Overview of maximum atomic spin moment and density of states near the Fermi level in point defects in crystals that contain cobalt

The following 7 point defects in crystals that contain cobalt were calculated with AM05 in VASP. The table gives their maximum atomic spin moment and density of states near the Fermi level. The calculations use geometries relaxed earlier with PBE.

```
crystal    crystal structure                               defect  max. spin moment of an atom (μB)  DOS within 0.4 eV of the Fermi level (states/eV per atom)
Co2SiO4               spinel           Al-doped, cell of 28 atoms                             2.649                                                       0.64
MnFe6Co               P4/mmm           Ir-doped, cell of 32 atoms                             2.358                                                       1.04
FeCo6Pt7              P4/mmm                             14.3% Pb                             3.005                                                       1.27
Fe2Co21B6              Fm-3m     B interstitial, cell of 30 atoms                             2.827                                                       0.99
TiNbCo4                F-43m           Ru-doped, cell of 24 atoms                             0.440                                                       1.53
CrCo2Si              Heusler           Sn-doped, cell of 32 atoms                             2.151                                                       0.79
CoSi2               fluorite  Co-on-Si antisite, cell of 48 atoms                             0.853                                                       0.44
```

- The largest and smallest values of maximum atomic spin moment are found for FeCo6Pt7 with 14.3% Pb (3.005 μB) and Ru-doped TiNbCo4 (0.440 μB) respectively.
- Sorting by maximum atomic spin moment does not produce any recognizable order in the density of states near the Fermi level.
- Of the crystals listed, 3 contain iron. Their mean maximum atomic spin moment is 2.730 μB, while the others average 1.523 μB.